## Calculated density and volume per atom of crystals that contain arsenic

The values below are calculated with LDA in CP2K and cover the density and volume per atom of 18 crystals that contain arsenic. Only the mean atomic mass derives from the formula itself, not from the calculations.

| crystal | density (g/cm³) | mean atomic mass (u) | volume per atom (Å³) |
|---|---|---|---|
| Al4As3P (R3m) | 3.475 | 45.5 | 21.723 |
| Al3Ga2As2P3 (R3m) | 3.694 | 46.3 | 20.820 |
| Al2SbAs (R3m) | 4.114 | 62.7 | 25.290 |
| B2AsP (Pm) | 4.322 | 31.9 | 12.249 |
| Ga6AsP5 (P-4m2) | 4.460 | 54.0 | 20.107 |
| B3AsN2 (Imm2) | 4.720 | 22.6 | 7.936 |
| AlInSbAs (R3m) | 5.038 | 84.6 | 27.892 |
| Ga5SbAs2P2 (Imm2) | 5.102 | 68.2 | 22.203 |
| Al2Ga3AsN4 (R3m) | 5.103 | 39.4 | 12.823 |
| AlGa2InAs4 (I-42m) | 5.135 | 72.6 | 23.482 |
| Y4AsClO4 (P2/m) | 5.417 | 53.0 | 16.245 |
| Ga3In2As5 (Imm2) | 5.565 | 81.3 | 24.272 |
| GaInAs2 (Cm) | 5.593 | 83.6 | 24.821 |
| InBAs2 (P-4m2) | 5.827 | 68.9 | 19.627 |
| In4As3N (P-43m) | 6.038 | 87.3 | 23.998 |
| Ga2B3SbAs6 (P3m1) | 6.124 | 61.9 | 16.794 |
| Mn2SbAs (P-6m2) | 7.641 | 76.6 | 16.655 |
| Co2Ni2As3P (Pmm2) | 7.944 | 61.4 | 12.829 |

AlInSbAs has the largest volume per atom in the table (27.892 Å³), and B3AsN2 has the smallest volume per atom (7.936 Å³). The data show a broad trend in which the volume per atom is larger where the mean atomic mass is higher. Compared with Al4As3P, Mn2SbAs has a higher mean atomic mass (76.6 u against 45.5 u) but a smaller volume per atom (16.655 Å³ against 21.723 Å³), contrary to the trend. The volume per atom separates Al2SbAs (25.290 Å³) clearly from Ga2B3SbAs6 (16.794 Å³), even though their values of mean atomic mass are nearly equal at 62.7 u and 61.9 u.